# The longitudinal speed of sound, Fermi velocity and Debye temperature of crystals of two elements

For 17 crystals of two elements, the longitudinal speed of sound, Fermi velocity and Debye temperature were calculated with PBE, using the unnamed plane-wave code, and are collected in the table below.

| crystal | structure | longitudinal speed of sound (km/s) | mean Fermi velocity (×10⁵ m/s) | elastic Debye temperature (K) |
|---|---|---|---|---|
| Sc3Tl | Cu3Au type | 4.0 | 1.55 | 248.6 |
| Ti3Au | Cu3Au type | 4.4 | 1.81 | 214.8 |
| Ni3Ru | R-3m | 6.1 | 2.36 | 478.2 |
| Ni3Pt | Cu3Au type | 5.1 | 2.36 | 390.6 |
| NiAg | P4/mmm | 4.4 | 2.64 | 295.3 |
| FePt3 | Cu3Au type | 4.3 | 3.22 | 290.2 |
| Ag2O | CdI2 type | 3.8 | 3.53 | 218.3 |
| NbP | NiAs type | 6.4 | 3.56 | 419.0 |
| ScAg | CsCl type | 4.4 | 4.33 | 260.5 |
| MoSb | CsCl type | 5.3 | 4.71 | 370.1 |
| SrHg | CsCl type | 2.6 | 6.01 | 157.3 |
| ScPt | CsCl type | 4.2 | 6.87 | 248.8 |
| YSn3 | Cu3Au type | 3.4 | 7.28 | 171.4 |
| CoSi2 | fluorite | 7.3 | 7.42 | 521.0 |
| Ag2Cl | CdI2 type | 3.2 | 8.43 | 165.1 |
| AlSn | WC type | 3.9 | 12.07 | 217.0 |
| MgIn3 | I4/mmm | 2.8 | 12.19 | 129.1 |

No crystal in the table has a Debye temperature above that of CoSi2, which is 521.0 K, and none has one below that of MgIn3, which is 129.1 K. On the whole, the longitudinal speed of sound and the Debye temperature rise together: where the longitudinal speed of sound is higher, the Debye temperature is mostly higher too. Not every pair follows the tendency. Ti3Au has the higher longitudinal speed of sound (4.4 km/s, compared with 4.0 km/s for Sc3Tl), yet its Debye temperature is lower (214.8 K, compared with 248.6 K). Averaged over the 3 crystals that contain nickel, the Debye temperature comes to 388.0 K, compared with 259.4 K for the rest.